**Table of surface energy, electron affinity, ionisation energy and band gap for films with (11-20) faces**

This table holds calculated surface energy, electron affinity, ionisation energy and band gap for 11 films with (11-20) faces. I ran the calculations in VASP 6.6.1 at the PBE level.

```
crystal            crystal structure    film  surface energy (J/m²)  electron affinity (eV)  ionisation energy (eV)  band gap (eV)
ZnGeAsP(11-20)                   R3m   8.0 Å                  0.425                     4.7                    4.92          0.264
CsMgCl3(11-20)              P6_3/mmc  14.9 Å                  0.141                     2.1                    6.77          4.693
AlGaPN(11-20)                    R3m   5.3 Å                  0.729                     4.6                    5.27          0.659
AlIn2As2P(11-20)                P3m1   6.3 Å                  0.582                     4.6                    5.17          0.572
Ga3InP4(11-20)                  P3m1   5.9 Å                  0.611                     4.4                    5.58          1.141
AlGa2Sb2As(11-20)               P3m1   6.5 Å                  0.500                     4.6                    4.85          0.208
Sc2SeC(11-20)                   P3m1   3.8 Å                  0.229                     3.7                    4.73          0.998
Mg3TeSeS(11-20)                 P3m1   4.3 Å                  0.305                     3.2                    6.14          2.982
SrCaCu2Sb2(11-20)              P-3m1   6.8 Å                  0.811                     3.6                    3.96          0.317
Cd4Te3Se(11-20)                  R3m   6.9 Å                  0.220                     4.0                    5.38          1.414
ZnGeN2(11-20)                   P3m1   6.4 Å                  1.015                     5.0                    5.38          0.407
```

I find that a higher ionisation energy usually goes with a larger band gap here. One deviation concerns ZnGeN2(11-20) and Sc2SeC(11-20): with 5.38 eV against 4.73 eV, ZnGeN2(11-20) has the higher ionisation energy, yet its band gap, 0.407 eV, is smaller than the 0.998 eV of Sc2SeC(11-20). I find another exception in AlGa2Sb2As(11-20) versus SrCaCu2Sb2(11-20). The ionisation energy is higher for AlGa2Sb2As(11-20), 4.85 eV against 3.96 eV, but the band gap of AlGa2Sb2As(11-20) (0.208 eV) is smaller than that of SrCaCu2Sb2(11-20) (0.317 eV). Of the crystals listed, CsMgCl3(11-20) has the highest ionisation energy (6.77 eV) and SrCaCu2Sb2(11-20) the lowest ionisation energy (3.96 eV).